The elastic constant C13 and formation energy of crystals of four elements

The entries of the following table give the elastic constant C13 and formation energy of 11 crystals of four elements, as computed with PET-OMat-S in UPET 0.3.1.

```
crystal	structure	C13 (GPa)	formation energy (eV/atom)
Cs2CrAgCl6	P-3m1	1.09	-1.568
Mg3Zn2CdTe6	P3m1	23.22	-0.660
BaCaLi2As2	P-3m1	23.51	-1.017
In6Sb3As2P	P3m1	24.47	-0.139
Al3Ga2Sb3As2	R3m	26.13	-0.223
LaSmSb2Te2	P4mm	27.04	-1.216
TiNiBi2Te6	R3	32.78	-0.197
Y2MgTiS6	P-6m2	37.44	-1.561
FeCo3Ni3Pd	P4mm	146.69	0.002
ScAl2GaN4	P4/mmm	153.96	-1.035
HfTi3NbN5	I4mm	156.45	-1.606
```

Here the formation energy varies without any evident dependence on the elastic constant C13. Of the crystals listed, FeCo3Ni3Pd has the highest formation energy (0.002 eV/atom), while the lowest formation energy belongs to HfTi3NbN5 (-1.606 eV/atom).